Crystals of space group P4/mmm: degree of spin polarisation near the Fermi level and Fermi velocity

The table lists the degree of spin polarisation near the Fermi level and Fermi velocity of 9 crystals of space group P4/mmm, all calculated with PBE in FLEUR.

| crystal | degree of spin polarisation (%) | mean Fermi velocity (×10⁵ m/s) |
|---|---|---|
| NbCrCN | 1.96 | 5.19 |
| TiMo | 5.47 | 3.95 |
| Fe3Co | 7.31 | 3.33 |
| Ti2AlCo | 10.67 | 1.91 |
| MnAl2Ni | 21.63 | 4.37 |
| HfCrN2 | 23.20 | 5.72 |
| LiCoO2 | 45.86 | 3.31 |
| Mn2NiAu | 49.72 | 4.42 |
| FePd | 61.03 | 4.70 |

The Fermi velocity spans from 1.91 ×10⁵ m/s for Ti2AlCo to 5.72 ×10⁵ m/s for HfCrN2. Knowing the degree of spin polarisation near the Fermi level of a crystal here says little about its Fermi velocity.